### Numerical experiment: density and volume per atom of crystals of space group I4/mmm

PBE+D3(BJ) calculations in VASP supplied the density and volume per atom of the 12 crystals of space group I4/mmm in the following table. Mean atomic masses were obtained from the formulae rather than computed.

```json
[
  {"crystal": "RbSi2", "density (g/cm³)": 2.2, "mean atomic mass (u)": 47.21, "volume per atom (Å³)": 36.3},
  {"crystal": "CaF4", "density (g/cm³)": 2.6, "mean atomic mass (u)": 23.21, "volume per atom (Å³)": 14.6},
  {"crystal": "Al", "density (g/cm³)": 2.8, "mean atomic mass (u)": 26.98, "volume per atom (Å³)": 15.8},
  {"crystal": "PCS4", "density (g/cm³)": 3.1, "mean atomic mass (u)": 28.54, "volume per atom (Å³)": 15.3},
  {"crystal": "Sc", "density (g/cm³)": 3.1, "mean atomic mass (u)": 44.96, "volume per atom (Å³)": 23.7},
  {"crystal": "Al2Cu", "density (g/cm³)": 4.2, "mean atomic mass (u)": 39.17, "volume per atom (Å³)": 15.5},
  {"crystal": "P2Se2O", "density (g/cm³)": 4.6, "mean atomic mass (u)": 47.18, "volume per atom (Å³)": 16.9},
  {"crystal": "BaO2", "density (g/cm³)": 5.5, "mean atomic mass (u)": 56.44, "volume per atom (Å³)": 16.9},
  {"crystal": "Ga", "density (g/cm³)": 6.5, "mean atomic mass (u)": 69.72, "volume per atom (Å³)": 17.9},
  {"crystal": "In", "density (g/cm³)": 7.3, "mean atomic mass (u)": 114.82, "volume per atom (Å³)": 26.1},
  {"crystal": "Sn", "density (g/cm³)": 7.3, "mean atomic mass (u)": 118.71, "volume per atom (Å³)": 26.9},
  {"crystal": "Pt", "density (g/cm³)": 21.2, "mean atomic mass (u)": 195.08, "volume per atom (Å³)": 15.3}
]
```

- No crystal in the table exceeds Pt in density (21.2 g/cm³), and none falls below RbSi2 (2.2 g/cm³).
- The mean atomic mass and the density broadly go together: crystals whose mean atomic mass is higher mostly have a higher density.
- The tendency fails for RbSi2 relative to PCS4: the mean atomic mass is higher for RbSi2 (47.21 u, as against 28.54 u), whereas the density is lower (2.2 g/cm³, as against 3.1 g/cm³).
- The volume per atom of RbSi2 is 36.3 Å³, while that of PCS4 is 15.3 Å³. This difference outweighs the heavier atoms of RbSi2 and makes it the less dense crystal.